Calculated values of heat capacity at 300 K and band gap for crystals that contain arsenic

Calculations with PBEsol in VASP 6.6.1 were made for 15 crystals that contain arsenic, and the heat capacity at 300 K and band gap obtained from them are listed below. With PBEsol, calculated band gaps usually came out smaller than measured values.

| crystal | structure | isobaric heat capacity at 300 K (J/(K·mol of atoms)) | band gap (eV) |
|---|---|---|---|
| Al4SbAs3 | I-42m | 22.3 | 1.0 |
| Na4Mg3ZnAs4 | I-42m | 24.2 | 0.8 |
| Ba2Mg4SbAs3 | Cm | 24.0 | 0.8 |
| Li4Zn3CdAs4 | P-43m | 23.3 | 0.5 |
| B4AsN3 | P-43m | 12.7 | 0.4 |
| SrCd2As2 | P-3m1 | 24.6 | 0.2 |
| AlIn2As3 | P3m1 | 23.3 | 0.2 |
| In3AsP2 | P3m1 | 23.1 | 0.1 |
| Ga2SbAs | R3m | 23.7 | 0.0 |
| Ga4SbAs2P | R3m | 23.2 | 0.0 |
| CuAsS | Pnma | 23.1 | 0.0 |
| GaInAs2 | R-3m | 25.7 | 0.0 |
| Ta2AsP | Pc | 22.6 | 0.0 |
| Ga4SbAs3 | P3m1 | 23.5 | 0.0 |
| Ga2InSbAs2 | I-4m2 | 23.8 | 0.0 |

No clear relation between the band gap and the heat capacity at 300 K appeared in this table.